Calculated minimum direct gap, density and lattice parameter c of crystals of space group I4_1/a

Below are 11 crystals of space group I4_1/a. Their minimum direct gap, density and lattice parameter c were calculated with PBE. The program was CP2K 2026.2.

<table>
<tr><th>crystal</th><th>minimum direct gap (eV)</th><th>density (g/cm³)</th><th>c (Å)</th></tr>
<tr><td>ZrHfSe4</td><td>0.71</td><td>6.6</td><td>13.609</td></tr>
<tr><td>ZrHfS4</td><td>1.22</td><td>5.3</td><td>12.926</td></tr>
<tr><td>BiVO4</td><td>2.20</td><td>6.7</td><td>11.848</td></tr>
<tr><td>CaMoO4</td><td>3.24</td><td>4.1</td><td>11.638</td></tr>
<tr><td>TaBiO4</td><td>3.64</td><td>9.0</td><td>11.557</td></tr>
<tr><td>ZrGeO4</td><td>3.82</td><td>5.8</td><td>10.713</td></tr>
<tr><td>LaNbO4</td><td>4.14</td><td>5.6</td><td>11.797</td></tr>
<tr><td>CaWO4</td><td>4.18</td><td>5.9</td><td>11.567</td></tr>
<tr><td>ZrSiO4</td><td>4.23</td><td>5.0</td><td>10.660</td></tr>
<tr><td>SrWO4</td><td>4.52</td><td>6.0</td><td>12.211</td></tr>
<tr><td>HfSiO4</td><td>5.11</td><td>7.6</td><td>10.517</td></tr>
</table>

TaBiO4 has the highest density, with 9.0 g/cm³. CaMoO4 has the lowest, with 4.1 g/cm³. There is no clear link between the minimum direct gap and the density in this set.